### Crystals that contain hydrogen: computed volume per atom and effective electron mass

The table below lists the volume per atom and effective electron mass of 11 crystals that contain hydrogen, calculated with r2SCAN in the unnamed code. Unlike the other columns, the mean atomic mass is taken from the formula rather than from the calculations.

| crystal | volume per atom (Å³) | mean atomic mass (u) | electron mass (mₑ) |
|---|---|---|---|
| RbGaSbH (P3m1) | 26.36 | 69.49 | 0.1 |
| Sr2Al3Ge3PbH3 (R3) | 19.57 | 57.02 | 0.3 |
| KNaH2Se2 (Pm) | 22.90 | 37.01 | 0.3 |
| La2HSe2F (P-6m2) | 20.57 | 75.96 | 0.4 |
| LaHS (P4/nmm) | 18.25 | 57.33 | 0.4 |
| RbHO (Cmcm) | 16.88 | 34.16 | 0.4 |
| NaLiH4N2 (Fdd2) | 9.28 | 7.75 | 0.5 |
| Ca2AsH3O6 (P-62m) | 10.85 | 21.17 | 0.6 |
| Na3LiH4 (Pm-3m) | 12.55 | 9.99 | 0.6 |
| ZrMoH2O6 (R-3) | 9.09 | 28.52 | 0.7 |
| MoSiH2O6 (R-3) | 7.48 | 22.20 | 1.3 |

The largest effective electron mass in the table is found for MoSiH2O6 (1.3 mₑ), and the smallest effective electron mass for RbGaSbH (0.1 mₑ). Where a crystal has a larger effective electron mass than another, its volume per atom is in most cases smaller. Exceptions exist, such as Na3LiH4 compared with NaLiH4N2. The effective electron mass of Na3LiH4 (0.6 mₑ) is larger than that of NaLiH4N2 (0.5 mₑ), but its volume per atom (12.55 Å³) is larger than 9.28 Å³. When only the 4 crystals that contain oxygen are considered, the mean effective electron mass is 0.8 mₑ. The rest average 0.4 mₑ.